## Calculated values of ionisation energy and electron affinity across sheets that contain zirconium

For 10 sheets that contain zirconium, we calculated the ionisation energy and electron affinity with r2SCAN, using GPAW 26.7.0, and the results are collected in the table below.

```json
[
  {"crystal": "Zr2PtSe2S4", "ionisation energy (eV)": 6.380, "electron affinity (eV)": 4.97},
  {"crystal": "ZrSnS4", "ionisation energy (eV)": 6.940, "electron affinity (eV)": 6.26},
  {"crystal": "Zr2HfTiS8", "ionisation energy (eV)": 6.643, "electron affinity (eV)": 5.50},
  {"crystal": "Zr2TeSe2S", "ionisation energy (eV)": 5.398, "electron affinity (eV)": 5.00},
  {"crystal": "Zr3Te2Se3S", "ionisation energy (eV)": 5.244, "electron affinity (eV)": 4.92},
  {"crystal": "ZrPt2Se2S4", "ionisation energy (eV)": 6.196, "electron affinity (eV)": 4.81},
  {"crystal": "Zr4Te5Se3", "ionisation energy (eV)": 4.985, "electron affinity (eV)": 4.92},
  {"crystal": "ZrSnSe4", "ionisation energy (eV)": 6.243, "electron affinity (eV)": 6.21},
  {"crystal": "Zr3PtSeS7", "ionisation energy (eV)": 6.497, "electron affinity (eV)": 5.52},
  {"crystal": "ZrHf2Se2S4", "ionisation energy (eV)": 6.345, "electron affinity (eV)": 5.06}
]
```

In general, the ionisation energy is higher where the electron affinity is larger, although the trend is not strict. Compare ZrSnSe4 with Zr2PtSe2S4. The electron affinity is larger for ZrSnSe4 (6.21 eV against 4.97 eV), but the ionisation energy of ZrSnSe4 is lower (6.243 eV against 6.380 eV). Zr2PtSe2S4 and Zr4Te5Se3 have nearly the same electron affinity (4.97 eV and 4.92 eV), but their ionisation energy differs clearly, at 6.380 eV and 4.985 eV. Among these crystals, ZrSnS4 has the highest ionisation energy at 6.940 eV, while Zr4Te5Se3 has the lowest at 4.985 eV.